We calculated the distance to the site's neighbours and change in volume per atom of 10 point defects in crystals that contain caesium with r2SCAN. The calculations were run in VASP, and the results are collected in the table below.

| crystal | crystal structure | defect | mean distance to neighbours (Å) | change in volume (%) |
|---|---|---|---|---|
| CsSbP2O8 | P-3 | 12.5% N | 1.583 | 2.99 |
| CsMnF3 | cubic perovskite | Al-doped, cell of 30 atoms | 1.834 | −0.15 |
| CsPH2O4 | P2_1 | 25% Sn | 1.952 | 8.08 |
| Cs2PtC2 | P-3m1 | Ir-doped, cell of 30 atoms | 1.966 | 0.41 |
| Cs2AgBiCl6 | Fm-3m | K-doped, cell of 40 atoms | 2.911 | 2.56 |
| CsHg2 | cubic Laves | 6.25% Sn | 3.224 | 0.14 |
| Cs2SnSe3 | C2/m | 8.33% Sr | 3.424 | −2.18 |
| CsBi2 | cubic Laves | Cd-doped, cell of 24 atoms | 3.429 | −0.53 |
| Cs2Te3 | Cmc2_1 | 8.33% Ba | 3.719 | −2.97 |
| Cs4Au6S5 | P31m | 12.5% Ba | 3.934 | −2.89 |

Among these crystals the change in volume per atom is largest for CsPH2O4 with 25% Sn and smallest for Cs2Te3 with 8.33% Ba, with values of 8.08 % and −2.97 %. As a rule, crystals with a larger change in volume per atom have a smaller distance to the site's neighbours, though the tendency is not strict. One exception is K-doped Cs2AgBiCl6. Its change in volume per atom is larger than that of Al-doped CsMnF3 (2.56 % against −0.15 %), yet its distance to the site's neighbours is larger (2.911 Å against 1.834 Å).